The following table gives the maximum atomic spin moment and gap between filled and empty levels of 6 point defects in crystals that contain sulfur. The values are results of PBE+D3 calculations carried out in CP2K. The structures used here come from an earlier relaxation carried out with PBE+D3(BJ).

| crystal | crystal structure | defect | max. spin moment of an atom (μB) | gap between filled and empty levels (eV) |
|---|---|---|---|---|
| AlPS4 | P222 | P vacancy (site 2 of 2), cell of 23 atoms | 0.2 | 0.000 |
| Al2SeS | R3m | Al interstitial, cell of 29 atoms | 0.1 | 0.000 |
| Sb2SeSI2 | Pmn2_1 | S-on-Sb antisite (3-fold site), cell of 24 atoms | 0.3 | 0.091 |
| Ga3InSe3S | P3m1 | S-on-Ga antisite (next to 1 Ga and 3 Se), cell of 32 atoms | 0.4 | 0.096 |
| BiSCl | Pnma | Sb-doped, cell of 24 atoms | 0.4 | 0.116 |
| Sn4SeS7 | Pm | N-doped, cell of 24 atoms | 0.9 | 0.166 |

Sorting the table by maximum atomic spin moment shows the gap between filled and empty levels increasing for the most part.